Below you'll find distance to the site's neighbours and change in volume per atom of 6 gold-doped crystals, as calculated with PBEsol in the unnamed plane-wave code.

| crystal | crystal structure | defect | mean distance to neighbours (Å) | change in volume (%) |
|---|---|---|---|---|
| ZnHgS2 | P6_3mc | Au-doped, cell of 32 atoms | 2.428 | -1.1 |
| In7Pd3 | Im-3m | Au-doped, cell of 40 atoms | 2.849 | 0.7 |
| Ru | hcp | Au-doped, cell of 36 atoms | 2.715 | 0.7 |
| ZnS | R3m | Au-doped, cell of 30 atoms | 2.427 | 0.7 |
| Hf3N4 | I-43d | Au-doped, cell of 28 atoms | 2.413 | 1.6 |
| GeNi2O4 | spinel | Au-doped, cell of 28 atoms | 2.257 | 3.7 |

The largest distance to the site's neighbours in the table belongs to Au-doped In7Pd3 at 2.849 Å, and the smallest to Au-doped GeNi2O4 at 2.257 Å. By and large, the distance to the site's neighbours is smaller for crystals whose change in volume per atom is larger. Au-doped In7Pd3 goes against this: its change in volume per atom is larger than that of Au-doped ZnHgS2 (0.7 % against -1.1 %), yet its distance to the site's neighbours is larger, 2.849 Å against 2.428 Å.